Here we have 17 films that contain copper, and the table gives their mean nearest-neighbour distance and work function as we calculate them with PBEsol in GPAW 26.7.0.

```
crystal            crystal structure                     film  mean nearest-neighbour distance (Å)  work function (eV)
Cu3Au2(0001)                       –  10 Å, Au at the surface                                 2.52               5.024
AlCu3(100)                      Pmmn                    6.3 Å                                 2.56               4.837
NiCu(001)                     P4/nmm                   21.1 Å                                 2.45               4.749
Al5Cu3Ag2(010)                  C2/m                    8.3 Å                                 2.51               4.717
AlGaCu(110)             half-Heusler                   10.1 Å                                 2.48               4.630
CoCu(11-20)                     R-3m                    6.2 Å                                 2.38               4.611
Cu2AgSn(100)                  Pmn2_1                    8.9 Å                                 2.66               4.594
Al2Cu(110)              antifluorite                   10.1 Å                                 2.47               4.578
Al5Cu3Ir(010)                   Imm2                   19.5 Å                                 2.48               4.554
Al2GaCu2(11-20)                 P3m1                    8.2 Å                                 2.47               4.515
Al3Cu(10-10)                   P-3m1                    4.8 Å                                 2.55               4.296
Al6Cu(100)                      C2/m                   11.2 Å                                 2.65               4.211
Li2AlCuAs2(11-20)                R3m                    6.2 Å                                 2.45               4.105
MgZnAlCu(001)                      –   7 Å, Zn at the surface                                 2.50               4.090
Hf4CuAg(100)                    C2/m                   17.0 Å                                 2.84               3.958
ScCu(010)                       Cmcm                    9.9 Å                                 2.64               3.546
TiCu(11-20)                  WC type                    5.3 Å                                 2.46               3.349
```

Mean nearest-neighbour distance goes up and down with no clear relation to work function in these crystals. If we scan the work function column, Cu3Au2(0001) comes out on top and TiCu(11-20) ends up at the bottom.